**Young's modulus and heat capacity at 300 K of crystals that contain yttrium, calculated values**

Listed in this table are 11 crystals that contain yttrium, together with their Young's modulus and heat capacity at 300 K. All values were calculated with PBEsol using VASP 6.6.1.

| crystal | structure | Young's modulus (GPa) | isobaric heat capacity at 300 K (J/(K·mol of atoms)) |
|---|---|---|---|
| YZr3B8 | P6/mmm | 508.5 | 17 |
| Y2MgB6 | R-3m | 319.6 | 18 |
| YCo2B2 | I4/mmm | 277.0 | 20 |
| LuYCo6B4 | P6/mmm | 337.4 | 21 |
| YRu2Si2 | I4/mmm | 213.1 | 22 |
| Y3AlC | Pm-3m | 155.9 | 23 |
| Y4P3S | Pm-3m | 158.8 | 23 |
| Y4AsP3 | Pm-3m | 148.2 | 23 |
| LaYS2 | P4/mmm | 115.0 | 24 |
| YScNi2Bi2 | P-4m2 | 141.9 | 24 |
| K3LaY2Te6 | C2/m | 42.9 | 25 |

Taken as a whole, the table shows a lower heat capacity at 300 K for crystals whose Young's modulus is higher. The tendency does not hold for LuYCo6B4 and Y2MgB6. With a Young's modulus of 337.4 GPa, LuYCo6B4 lies above Y2MgB6 at 319.6 GPa, yet the heat capacity at 300 K of LuYCo6B4 is higher, with 21 J/(K·mol of atoms) against 18 J/(K·mol of atoms). A mean heat capacity at 300 K of 19 J/(K·mol of atoms) is found for the 4 crystals that contain boron, and one of 23 J/(K·mol of atoms) for all other crystals in the table.